Using the unnamed code with RPBE, volume per atom and density were calculated for 6 crystals that contain antimony. The table gives the results. No calculation lies behind the mean atomic mass. It is fixed by the composition in the formula.

\begin{tabular}{lrrr}
\hline
crystal & volume per atom (Å³) & mean atomic mass (u) & density (g/cm³) \\
\hline
GaSb (I-4m2) & 24.9 & 95.7 & 6.38 \\
TaSbSe (P4/mmm) & 25.2 & 127.2 & 8.37 \\
GaSb3 (Fm-3m) & 26.4 & 108.8 & 6.84 \\
SnSb (rock salt) & 30.5 & 120.2 & 6.55 \\
YSb (rock salt) & 30.7 & 105.3 & 5.70 \\
GaSb (zinc blende) & 31.0 & 95.7 & 5.12 \\
\hline
\end{tabular}

Of all entries, GaSb (zinc blende) has the largest volume per atom (31.0 Å³) and GaSb (I-4m2) the smallest (24.9 Å³). Crystals with a larger volume per atom mostly have a lower density, though not in every case. GaSb3 and GaSb (I-4m2) go against this: GaSb3 has the larger volume per atom (26.4 Å³ against 24.9 Å³), yet its density is higher, 6.84 g/cm³ against 6.38 g/cm³. Density is mean atomic mass over volume per atom. For GaSb3 the volume per atom is larger, but the mean atomic mass is 108.8 u against 95.7 u for GaSb (I-4m2). This heavier mass makes GaSb3 the denser crystal. Measured volumes are usually slightly smaller than those from RPBE. Densities from it are thus slightly too low.